### Calculated mean nearest-neighbour distance, density of states near the Fermi level and formation energy of crystals that contain barium

I run PBEsol calculations in GPAW for 7 crystals that contain barium, and the table shows the resulting mean nearest-neighbour distance, density of states near the Fermi level and formation energy.

```
crystal     structure  mean nearest-neighbour distance (Å)  DOS within 0.2 eV of the Fermi level (states/eV per atom)  formation energy (eV/atom)
BaNbMnAs2       I-4m2                                2.708                                                        0.5                      -0.654
BaBiS2Br         I4mm                                2.910                                                        0.2                      -1.146
Ba2Mg          I4/mcm                                3.706                                                        1.5                       0.020
Ba2ZrTiSe6      P-3m1                                2.761                                                        0.3                      -1.572
BaRu2PbO6       I-42m                                2.116                                                        0.5                      -1.411
Ba3Al2Si2        Immm                                2.938                                                        0.5                      -0.384
BaIn4          I4/mmm                                3.039                                                        0.3                      -0.409
```

The mean nearest-neighbour distance is largest for Ba2Mg, at 3.706 Å, and smallest for BaRu2PbO6, at 2.116 Å. Crystals with a larger mean nearest-neighbour distance mostly have a higher formation energy as well, though not without exception. Compare BaBiS2Br with BaNbMnAs2. The mean nearest-neighbour distance is 2.910 Å for BaBiS2Br and 2.708 Å for BaNbMnAs2. The formation energy is -1.146 eV/atom and -0.654 eV/atom. So BaBiS2Br has the larger mean nearest-neighbour distance and yet the lower formation energy. BaBiS2Br has a formation energy of -1.146 eV/atom and Ba3Al2Si2 one of -0.384 eV/atom, although their mean nearest-neighbour distance is almost the same (2.910 Å and 2.938 Å).